We calculate the minimum direct gap and density of 8 crystals of space group R-3 that contain oxygen with PBE, running VASP, and collect the results in this table. The formula alone fixes the mean atomic mass, so this column is not a calculated result.

| crystal | minimum direct gap (eV) | density (g/cm³) | mean atomic mass (u) |
|---|---|---|---|
| La2ZnSnO6 | 2.89 | 6.874 | 55.79 |
| NaTaO3 | 4.68 | 6.263 | 50.39 |
| AgNbO3 | 2.27 | 5.936 | 49.75 |
| KV2SbO8 | 2.67 | 3.325 | 32.56 |
| ZrTeH2O6 | 2.83 | 5.575 | 31.68 |
| Ba2CdB6O12 | 4.65 | 3.967 | 30.66 |
| ZrMoH2O6 | 1.91 | 5.098 | 28.52 |
| MgSnB2O6 | 3.66 | 4.355 | 26.06 |

The mean atomic mass varies without any clear dependence on the minimum direct gap. ZrMoH2O6 shows the smallest minimum direct gap (1.91 eV), while NaTaO3 shows the largest (4.68 eV). NaTaO3 and Ba2CdB6O12 have nearly the same minimum direct gap (4.68 eV and 4.65 eV) but clearly different mean atomic masses (50.39 u and 30.66 u).